# A table of shear modulus, volume per atom and Poisson's ratio for crystals that contain phosphorus

The table lists the shear modulus, volume per atom and Poisson's ratio of 9 crystals that contain phosphorus, calculated with LDA in CP2K.

```
crystal            shear modulus (GPa)  volume per atom (Å³)  Poisson's ratio
PTeI (P3m1)                       20.2                 28.40            0.239
In2AsP (I-42d)                    30.6                 26.22            0.296
InP (zinc blende)                 33.9                 24.90            0.294
InP (wurtzite)                    33.4                 24.89            0.296
Ga3Sb2P (Imm2)                    40.0                 24.81            0.244
Zn2GePbP4 (I-4)                   46.3                 20.82            0.255
Ga4AsP3 (P-43m)                   53.7                 20.31            0.241
GaBSbP (P3m1)                     70.0                 18.58            0.206
AsP3 (R-3m)                       53.0                 16.85            0.180
```

Ordered by shear modulus, the crystals fall roughly into the reverse order of volume per atom. One departure from this trend concerns InP (zinc blende) and InP (wurtzite). Although the shear modulus of InP (zinc blende) is higher (33.9 GPa versus 33.4 GPa), its volume per atom is larger (24.90 Å³ versus 24.89 Å³). The smallest volume per atom, 16.85 Å³, belongs to AsP3, and the largest, 28.40 Å³, to PTeI.